**Crystals of three elements: formation energy and minimum direct gap**

Take 10 crystals of three elements. Their formation energy and minimum direct gap were worked out with PBEsol in VASP 6.6.1, and that is what the table shows.

| crystal | formation energy (eV/atom) | minimum direct gap (eV) |
|---|---|---|
| Zr3TiO8 (I-42m) | -3.443 | 3.48 |
| CaMgO2 (P3m1) | -2.714 | 2.88 |
| K2SiO3 (Cmc2_1) | -2.392 | 3.94 |
| CaMnO3 (R-3) | -2.364 | 1.63 |
| Nb4Cu2O11 (C2/m) | -2.281 | 0.54 |
| Ba3SO2 (I4/mmm) | -2.252 | 1.74 |
| MgZn2S3 (Imm2) | -1.005 | 2.43 |
| Mg3ZnSe4 (P-6m2) | -0.999 | 0.71 |
| Al5In3As8 (Cm) | -0.333 | 0.87 |
| BeAgN (P2_1/c) | -0.223 | 1.31 |

Looking across the table, a higher formation energy tends to come with a smaller minimum direct gap. Compare BeAgN with Nb4Cu2O11. The formation energy is higher for BeAgN (-0.223 eV/atom against -2.281 eV/atom), but the minimum direct gap of BeAgN is larger (1.31 eV against 0.54 eV). Comparing MgZn2S3 with CaMnO3 gives another case that breaks the pattern, since MgZn2S3 has the higher formation energy, -1.005 eV/atom compared with -2.364 eV/atom, and yet its minimum direct gap of 2.43 eV is larger than the 1.63 eV of CaMnO3.